Below are 8 crystals of space group P6_3/mmc. The formation energy and band gap on the k-point mesh shown for them are PBE+U results from VASP. Zero stands for any gap under 0.1 eV. Keep in mind that the mean atomic mass is not computed. It is fixed by the formula.

\begin{tabular}{lrrr}
\hline
crystal & formation energy (eV/atom) & gap on the k-point mesh (eV) & mean atomic mass (u) \\
\hline
Mg2CrGaO5 & -2.61 & 2.53 & 28 \\
Zn2CrFeO5 & -1.86 & 0.92 & 35 \\
Cs2KV2F9 & -3.19 & 2.25 & 41 \\
Ba3Cr2WO9 & -2.80 & 2.86 & 56 \\
Ba3CoSb2O9 & -2.46 & 1.99 & 57 \\
EuMg2Cu9 & -0.12 & 0.00 & 64 \\
GdNi5Pb & -0.20 & 0.00 & 94 \\
Eu2OsRe3 & 0.33 & 0.00 & 175 \\
\hline
\end{tabular}

The band gap on the k-point mesh and the formation energy tend to go opposite ways. A larger band gap on the k-point mesh usually comes with a lower formation energy. There can be exceptions. Not every pair follows this. For Mg2CrGaO5, the band gap on the k-point mesh is 2.53 eV, above the 2.25 eV of Cs2KV2F9. But the formation energy of Mg2CrGaO5 is -2.61 eV/atom, which is higher than the -3.19 eV/atom of Cs2KV2F9. Now split the table. 4 crystals contain oxygen. Their mean formation energy is -2.43 eV/atom. The others average -0.79 eV/atom. In the table, Eu2OsRe3 has the highest formation energy. That value is 0.33 eV/atom. At the other end sits Cs2KV2F9, with -3.19 eV/atom. We should keep in mind that not all of these crystals may be makeable. Calculations of this kind cannot show that. Some exist only on paper.